For 10 crystals that contain aluminium, we collect here the minimum direct gaps as calculated with r2SCAN+rVV10 using VASP 6.6.1. The structures used here come from a prior relaxation with rev-vdW-DF2. The mean atomic mass is included for reference. It follows from the formula and is not an outcome of the calculations.

```
crystal	structure	minimum direct gap (eV)	mean atomic mass (u)
AlIn3B2N6	Amm2	0.23	40
Sc3AlB2N6	Amm2	0.95	22
AlB2N3	C2/m	3.45	15
AlB3N4	C2/m	3.23	14
YAlBN3	P3m1	1.16	28
ScAl3B2N6	P3m1	3.12	19
AlBiO3	P4mm	2.87	57
AlB5N6	Amm2	3.40	14
AlB5P6	Pm	0.74	22
AlIn2B3N6	P-6	2.35	31
```

The minimum direct gap and the mean atomic mass tend to run counter to each other, with a larger minimum direct gap generally accompanied by a lower mean atomic mass. AlBiO3 does not fit this tendency: its minimum direct gap is larger than that of AlB5P6 (2.87 eV against 0.74 eV), yet its mean atomic mass is higher (57 u against 22 u). We see a further exception when comparing AlIn2B3N6 with Sc3AlB2N6. The minimum direct gap is larger for AlIn2B3N6 than for Sc3AlB2N6 (2.35 eV and 0.95 eV), whereas the mean atomic mass of AlIn2B3N6, 31 u, is higher than the 22 u of Sc3AlB2N6. Of all entries, AlB2N3 shows the largest minimum direct gap, 3.45 eV, and AlIn3B2N6 the smallest, 0.23 eV.